# Films that contain phosphorus: band gap and electron affinity

Using VASP 6.6.1 with PBE+D3(BJ), we calculated the band gap and electron affinity of 11 films that contain phosphorus. The results are tabulated here. All structures had previously been relaxed at the PBEsol level.

| crystal | crystal structure | film | band gap (eV) | electron affinity (eV) |
|---|---|---|---|---|
| Al3AsP2(11-20) | P3m1 | 9.8 Å | 0.88 | 4.661 |
| Na3PS4(001) | I-43m | 13.8 Å | 2.44 | 3.317 |
| NaZnP(100) | P4/nmm | 12.0 Å | 0.78 | 2.900 |
| AgAsPI(110) | Pmm2 | 5.5 Å | 0.37 | 4.381 |
| Na3AlP2(001) | Ibam | 4.5 Å | 0.72 | 2.154 |
| BaSrPI(11-20) | R3m | 4.6 Å | 1.36 | 1.885 |
| GaP(11-20) | wurtzite | 9.6 Å | 1.57 | 3.872 |
| AlInAsP(11-20) | P3m1 | 6.1 Å | 1.08 | 4.364 |
| AlPO4(100) | I-4 | 10.1 Å | 3.91 | 4.497 |
| AlP(10-10) | wurtzite | 6.7 Å | 1.81 | 3.940 |
| Ga3InP4(010) | Cm | 9.8 Å | 1.00 | 4.265 |

Across these crystals, electron affinity does not follow band gap in any evident way. The largest band gap in the table belongs to AlPO4(100) (3.91 eV), the smallest to AgAsPI(110) (0.37 eV).